**Calculated defect formation energy and maximum shift of a host atom for copper interstitials**

For 13 copper interstitials, the table reports the defect formation energy and maximum shift of a host atom, computed at the MACE-MPA-0 level in MACE.

| crystal | crystal structure | defect | defect formation energy (eV) | max. shift of a host atom (Å) |
|---|---|---|---|---|
| ZnAlInSe4 | I-4 | Cu interstitial, cell of 36 atoms | 0.2 | 0.11 |
| PbS | rock salt | Cu interstitial, cell of 33 atoms | 0.9 | 0.27 |
| Ga2BiSe4 | P4/nnc | Cu interstitial, cell of 29 atoms | 1.0 | 0.12 |
| Na2PtC2 | P-3m1 | Cu interstitial, cell of 31 atoms | 1.1 | 0.40 |
| CaTe | rock salt | Cu interstitial, cell of 33 atoms | 1.1 | 0.20 |
| Ta2O5 | Cmmm | Cu interstitial, +1.5% biaxial strain in the (001) plane, cell of 43 atoms | 1.6 | 0.13 |
| NaTlO2 | R-3m | Cu interstitial, cell of 29 atoms | 1.7 | 0.72 |
| InCuO2 | P6_3/mmc | Cu interstitial, cell of 33 atoms | 1.8 | 0.30 |
| CaBr2 | P4_2/mnm | Cu interstitial, cell of 25 atoms | 2.2 | 0.32 |
| HfZn2SnO6 | R3 | Cu interstitial, cell of 41 atoms | 3.1 | 0.81 |
| MgZnO2 | Cm | Cu interstitial, cell of 33 atoms | 3.2 | 0.81 |
| NaInO2 | R-3m | Cu interstitial, cell of 29 atoms | 3.3 | 0.70 |
| ZrHfTiGeO8 | I-4 | Cu interstitial, cell of 25 atoms | 3.7 | 0.31 |

A higher defect formation energy goes, for most of the crystals, with a larger maximum shift of a host atom. The tendency does not hold for the Cu interstitial in ZrHfTiGeO8 and the Cu interstitial in NaTlO2. Although the defect formation energy of the Cu interstitial in ZrHfTiGeO8 is higher (3.7 eV compared with 1.7 eV), its maximum shift of a host atom, 0.31 Å, is smaller than that of the Cu interstitial in NaTlO2, 0.72 Å. The mean maximum shift of a host atom is 0.54 Å for the 7 crystals that contain oxygen and 0.24 Å for the rest of the table.

Only neutral defects are included, and the energies assume that atoms are exchanged with the pure elements.